Crystals of space group P-6m2, calculated Poisson's ratio and shear modulus

Below are Poisson's ratio and shear modulus for 9 crystals of space group P-6m2. These are calculated values, obtained with PBEsol in VASP.

```
crystal,Poisson's ratio,shear modulus (GPa)
TiCo6W,0.2808,142.3
Ca2PBr,0.3583,11.5
Cu3Pd3Sn2,0.3588,47.3
KNa5P2,0.3669,6.6
ZrHf3N4,0.2389,177.6
Y2CuAgO4,0.3768,32.8
HfVN2,0.2757,157.4
HfNbN2,0.2598,177.4
Al3Cd,0.3544,24.2
```

Where the Poisson's ratio is higher, the shear modulus is mostly lower. The tendency does not hold for Cu3Pd3Sn2 and Al3Cd. Here Cu3Pd3Sn2 has the higher Poisson's ratio, 0.3588 against 0.3544, but a higher shear modulus, 47.3 GPa against 24.2 GPa. Y2CuAgO4 and ZrHf3N4 mark the two ends of the Poisson's ratio range. The value is 0.3768 for Y2CuAgO4 and 0.2389 for ZrHf3N4. Of the crystals listed, 3 contain hafnium. Their mean Poisson's ratio is 0.2581, against 0.3493 for the others.